This table contains 7 crystals of space group P-6m2 that contain sulfur. Their minimum direct gaps were not taken from experiment but calculated with LDA in FLEUR. Relaxed structures from rev-vdW-DF2 served as input for the calculations reported here. No calculation is required for the mean atomic mass, which is fixed by the formula.

```
crystal   minimum direct gap (eV)  mean atomic mass (u)
Al2SeS                      2.056                    41
WMo3S8                      1.534                    61
WMoS4                       1.508                    68
W3MoS8                      1.470                    75
WMoSe2S2                    1.103                    84
Ga2SeS                      0.833                    63
In2SeS                      0.272                    85
```

Of all entries, Al2SeS has the largest minimum direct gap, at 2.056 eV, and In2SeS the smallest, at 0.272 eV. The minimum direct gap and the mean atomic mass largely run in opposite directions: the higher the mean atomic mass, the smaller the minimum direct gap in most cases. One deviation is found for W3MoS8 and Ga2SeS. The mean atomic mass is 75 u for W3MoS8 and 63 u for Ga2SeS, while the minimum direct gap is 1.470 eV and 0.833 eV, so the minimum direct gap of W3MoS8 is larger despite its higher mean atomic mass. When one element is exchanged for the next heavier member of its group, as in Al2SeS 2.056 eV, Ga2SeS 0.833 eV, In2SeS 0.272 eV, the minimum direct gap drops each time. A similar mean atomic mass does not imply a similar minimum direct gap, as seen for WMoSe2S2 (84 u, 1.103 eV) and In2SeS (85 u, 0.272 eV).